Here you find 17 films that contain nitrogen. For each of them, the work function and surface energy were calculated with PBEsol in GPAW 26.7.0, and the table shows the results.

```
crystal          crystal structure    film  work function (eV)  surface energy (J/m²)
TaNb4N5(001)                  I4/m   4.3 Å               3.127                   1.36
HfN(11-20)                wurtzite   5.2 Å               3.090                   1.41
HfNb2CN2(010)                 Imm2   4.4 Å               3.053                   1.77
Hf4CN2(100)                  I-4m2  11.3 Å               3.134                   1.78
NbMoN2(11-20)                P-6m2   8.8 Å               4.177                   1.97
Hf3C2N(001)                 I4/mmm  13.7 Å               3.273                   2.03
Sc2InN3(100)                  C2/m   9.6 Å               4.163                   2.16
TiN(11-20)                 WC type   7.2 Å               3.934                   2.57
Zr2N(100)                   rutile   8.1 Å               3.333                   2.60
Zr2NbN3(10-10)               P-3m1   8.3 Å               3.749                   2.75
TiMoN(110)                    Imma   5.9 Å               3.514                   2.88
Zr2Ti2NbN5(100)               C2/m   4.5 Å               3.708                   2.89
Zr3CN2(10-10)                P-3m1   8.5 Å               3.624                   2.96
NbN(11-20)                 WC type   7.4 Å               4.125                   3.23
TaNb2N3(10-10)                 R32   8.8 Å               4.204                   3.31
LuSc2N3(10-10)               P-3m1  11.2 Å               3.649                   3.39
Ta3CN2(010)                   Amm2   4.6 Å               4.379                   3.58
```

If you compare the surface energy and the work function column, you will see that a higher surface energy mostly goes with a larger work function. Zr3CN2(10-10) and NbMoN2(11-20) go against this tendency. The surface energy is 2.96 J/m² for Zr3CN2(10-10) and 1.97 J/m² for NbMoN2(11-20), so it is higher for Zr3CN2(10-10), but the work function of Zr3CN2(10-10) is smaller: 3.624 eV compared with 4.177 eV.